Values of elastic constant C13, shear modulus and elastic constant C44 are given for 13 crystals of space group P3m1 that contain nitrogen. They were obtained from PBEsol calculations run in the unnamed plane-wave code. Such calculations leave open whether all of these crystals can be made. A part of them exists only on paper.

```
crystal        C13 (GPa)  shear modulus (GPa)  C44 (GPa)
InSbAsN             39.3                20.41       24.2
Al3AsPN             56.9                39.01       38.1
In6PN5              78.9                41.23       34.3
ScAl2InN4          115.9                63.21       49.0
Y3ScGa4In4N12       97.6                64.46       77.3
TaAlN2             163.3                73.45       46.3
WMoN2              248.6                77.89       50.5
HfMoN              150.5               127.63      102.5
ZrHf2CN2           159.8               181.28      203.6
VW3CN3             234.2               216.55      170.7
WMo7N8             259.1               226.80      290.8
Nb2Mo2CN3          188.4               235.45      257.7
TaWCN              167.8               263.75      271.6
```

The shear modulus ranges from 20.41 GPa for InSbAsN to 263.75 GPa for TaWCN. Crystals with a higher elastic constant C44 tend to have a higher shear modulus. Counter to this, Al3AsPN combines a higher elastic constant C44 than In6PN5 (38.1 GPa against 34.3 GPa) with a lower shear modulus (39.01 GPa against 41.23 GPa). Averaged over the 4 crystals that contain carbon, the shear modulus is 224.26 GPa. The average over the others is 81.57 GPa.